### Calculated values of defect formation energy, maximum shift of a host atom and outward shift of the neighbours for point defects in crystals that contain carbon

All values in the table below are results of calculations with MACE-MPA-0 in MACE 0.3.16. They give the defect formation energy, maximum shift of a host atom and outward shift of the neighbours of 13 point defects in crystals that contain carbon.

```
crystal     crystal structure                                                                                defect  defect formation energy (eV)  max. shift of a host atom (Å)  mean outward shift of neighbours (Å)
ZnCdC2O6                  R-3                                                   Zn-on-Cd antisite, cell of 40 atoms                          -0.1                           0.14                                  -0.1
Si3GeC2                    C2                                   Si vacancy (next to 3 C and 1 Ge), cell of 35 atoms                           0.6                           1.79                                  -0.4
Ti3Ta3C4N2               P4mm                                   N vacancy (next to 2 Ta and 4 Ti), cell of 47 atoms                           2.2                           0.12                                   0.1
Nb6CN2                  P-3m1                                                           C vacancy, cell of 35 atoms                           2.3                           0.05                                   0.0
Ta2AlC               P6_3/mmc                                                          Al vacancy, cell of 31 atoms                           2.7                           0.04                                   0.0
Si2C                     P3m1                                      C-on-Si antisite (next to 4 C), cell of 24 atoms                           3.2                           0.27                                  -0.2
Si4SnC5                 I-4m2                                             C vacancy (site 1 of 3), cell of 49 atoms                           3.3                           0.06                                  -0.1
Al2CS                    R-3m                                                    S-on-Al antisite, cell of 28 atoms                           3.6                           0.12                                  -0.1
HfMoC                    Pnma                                                          Hf vacancy, cell of 23 atoms                           3.8                           0.13                                   0.0
Ti2SnC               P6_3/mmc                                                          Ti vacancy, cell of 31 atoms                           4.0                           0.10                                   0.1
TaSiC2                   P3m1  Si vacancy (site 1 of 2), +1.5% biaxial strain in the (0001) plane, cell of 31 atoms                           4.9                           0.28                                   0.3
ZrTa4C5                  R-3m                                            Ta vacancy (site 2 of 2), cell of 29 atoms                           5.2                           0.10                                   0.1
SiC                  wurtzite                                                          Si vacancy, cell of 47 atoms                           5.3                           0.21                                   0.2
```

No systematic dependence of the maximum shift of a host atom on the outward shift of the neighbours can be discerned among the crystals listed. The mean maximum shift of a host atom is 0.52 Å over the 5 crystals that contain silicon and 0.10 Å over the remaining ones. With respect to the maximum shift of a host atom, the extremes are the Si vacancy in Si3GeC2 at 1.79 Å and the Al vacancy in Ta2AlC at 0.04 Å.